## Results for crystals of three elements: elastic constant C13, elastic constant C12 and mean nearest-neighbour distance

Calculations with MACE-MPA-0 in MACE provided the elastic constant C13, elastic constant C12 and mean nearest-neighbour distance of 8 crystals of three elements, which are listed in the table below.

| crystal | structure | C13 (GPa) | C12 (GPa) | mean nearest-neighbour distance (Å) |
|---|---|---|---|---|
| Ca4As2Se | P-6m2 | 18 | 35.2 | 2.8220 |
| CsErSe4 | P4/nbm | 17 | 44.0 | 2.7471 |
| TiTa2Ru3 | P-3m1 | 173 | 194.2 | 2.6955 |
| YbZnS2 | R-3m | 54 | 77.3 | 2.6486 |
| Co4NiSi10 | R-3m | 118 | 141.5 | 2.3129 |
| HfMo5N6 | P-31m | 256 | 253.7 | 2.1945 |
| Al4InN5 | R-3m | 83 | 133.9 | 2.0824 |
| NbCuO3 | R-3c | 146 | 173.6 | 2.0101 |

Among these crystals, HfMo5N6 has the highest elastic constant C13, at 256 GPa, and CsErSe4 the lowest, at 17 GPa. Crystals with a higher elastic constant C12 tend to have a higher elastic constant C13 as well. CsErSe4 and Ca4As2Se run against this tendency. CsErSe4 has the higher elastic constant C12 of the two (44.0 GPa and 35.2 GPa), while its elastic constant C13 is lower (17 GPa and 18 GPa).